# Calculated density and mean nearest-neighbour distance for crystals that contain bismuth

Calculated values only: density and mean nearest-neighbour distance of 10 crystals that contain bismuth, obtained with VASP 6.6.1 at the r2SCAN+rVV10 level. Unlike the other columns, the mean atomic mass needs no calculation, only the formula.

\begin{tabular}{lrrrr}
\hline
crystal & structure & mean atomic mass (u) & density (g/cm³) & mean nearest-neighbour distance (Å) \\
\hline
ScGe2BiS5 & R3m & 62.2 & 4.54 & 2.5572 \\
NaBiS2 & P4/mmm & 74.0 & 5.47 & 2.7544 \\
NbAlBi2Cl2 & P2/m & 101.5 & 6.68 & 2.6715 \\
Ca2TaBiO6 & P2\_1/c & 56.6 & 6.82 & 2.1035 \\
KBi2 & cubic Laves & 152.4 & 7.10 & 3.5482 \\
La2MgBiO6 & R-3 & 60.7 & 7.22 & 2.1422 \\
GaBi & zinc blende & 139.4 & 7.28 & 2.7437 \\
Bi2Te2S & R3m & 141.0 & 7.39 & 2.9725 \\
BiAs & R3m & 142.0 & 8.42 & 2.8181 \\
In2Bi3Sb & P-6m2 & 163.1 & 9.03 & 3.2156 \\
\hline
\end{tabular}

Broadly, where the mean nearest-neighbour distance is larger, the mean atomic mass is higher too. Compare NaBiS2 with NbAlBi2Cl2. The mean nearest-neighbour distance of NaBiS2 is 2.7544 Å, that of NbAlBi2Cl2 2.6715 Å, and yet the mean atomic mass of NaBiS2 (74.0 u) is lower than that of NbAlBi2Cl2 (101.5 u). NaBiS2 and GaBi have nearly the same mean nearest-neighbour distance (2.7544 Å and 2.7437 Å) but clearly different mean atomic masses: 74.0 u and 139.4 u.